## Calculated minimum direct gap and mean nearest-neighbour distance for crystals of space group Cm

The table lists minimum direct gap and mean nearest-neighbour distance for 10 crystals of space group Cm. All values were calculated with PBE in GPAW 26.7.0. These calculations do not show whether all of these crystals can be made. Some exist only on paper.

| crystal | minimum direct gap (eV) | mean nearest-neighbour distance (Å) |
|---|---|---|
| AlGaSbAs | 0.4 | 2.543 |
| Ge2SnTe2Se | 0.4 | 2.816 |
| Na3Li2Ag3Se4 | 0.4 | 2.681 |
| ZnCd3Se4 | 0.6 | 2.590 |
| AlIn3P4 | 1.0 | 2.476 |
| Zn3TeSeS | 1.0 | 2.434 |
| AlGa3S6 | 1.2 | 2.340 |
| Al3InN4 | 2.1 | 1.935 |
| YAl2N3 | 2.7 | 1.960 |
| HfTiO4 | 3.2 | 1.921 |

The mean nearest-neighbour distance ranges from 1.921 Å for HfTiO4 to 2.816 Å for Ge2SnTe2Se. Compare minimum direct gap and mean nearest-neighbour distance. In most cases, the crystal with the larger minimum direct gap has the smaller mean nearest-neighbour distance. Compare ZnCd3Se4 with AlGaSbAs. ZnCd3Se4 has the larger minimum direct gap: 0.6 eV against 0.4 eV. Its mean nearest-neighbour distance is larger, though: 2.590 Å against 2.543 Å.